Using PBEsol in Quantum ESPRESSO, we calculated the maximum shift of a host atom and outward shift of the neighbours of 10 point defects in crystals that contain aluminium, and the results are listed below.

\begin{tabular}{lrrrr}
\hline
crystal & crystal structure & defect & max. shift of a host atom (Å) & mean outward shift of neighbours (Å) \\
\hline
Al2Ga3N5 & Cm & N vacancy (site 3 of 5), cell of 29 atoms & 0.075 & -0.058 \\
LaYAl2O6 & R32 & La-on-Y antisite, cell of 40 atoms & 0.114 & 0.114 \\
Al3SbAs2 & P3m1 & Al-on-Sb antisite, cell of 24 atoms & 0.117 & -0.044 \\
Al5W & P6\_322 & Al vacancy (site 2 of 3), cell of 35 atoms & 0.133 & -0.043 \\
Al4In2As5N & P3m1 & In-on-Al antisite (site 2 of 4), cell of 36 atoms & 0.166 & 0.139 \\
Al3Pd2 & P-3m1 & Al-on-Pd antisite, cell of 30 atoms & 0.180 & 0.051 \\
AlGaIn2O6 & P-6m2 & Al-on-In antisite, cell of 30 atoms & 0.185 & -0.182 \\
ScAl2N3 & Cm & Al-on-Sc antisite (site 2 of 2), cell of 36 atoms & 0.197 & -0.140 \\
Al2InN3 & P3m1 & Al vacancy (site 4 of 4), cell of 35 atoms & 0.358 & 0.329 \\
Al3GaO6 & R3 & O vacancy (site 1 of 2), cell of 39 atoms & 0.517 & -0.070 \\
\hline
\end{tabular}

There is no obvious link between maximum shift of a host atom and outward shift of the neighbours among these crystals.